GPAW was used with LDA for all entries. The table holds net spin moment per atom and density of states near the Fermi level. It covers 10 crystals that contain nitrogen. The geometries were not relaxed in this step. They had been relaxed with PBE before.

\begin{tabular}{lrrr}
\hline
crystal & structure & net moment per atom (μB) & DOS within 0.2 eV of the Fermi level (states/eV per atom) \\
\hline
Fe3RhN & Pm-3m & 1.6 & 1.15 \\
CrMoN2 & P4/mmm & 0.5 & 0.79 \\
Mn3GaN & Pm-3m & 0.6 & 0.72 \\
TiNbVN3 & Imm2 & 0.0 & 0.59 \\
Zr2HfVN4 & Pmm2 & 0.1 & 0.50 \\
TiCrN2 & P4/mmm & 0.6 & 0.49 \\
Zr3VN4 & Cmmm & 0.1 & 0.46 \\
Nb2CrWN4 & P-3m1 & 0.0 & 0.39 \\
ZrCrN2 & P4/mmm & 0.7 & 0.39 \\
ZrHfCr2N4 & Cmmm & 0.7 & 0.37 \\
\hline
\end{tabular}

Averages help here. The 3 crystals that contain vanadium reach a mean net spin moment per atom of 0.1 μB. The rest give a mean of 0.7 μB. Compare the density of states near the Fermi level with the net spin moment per atom. No clear pattern appears.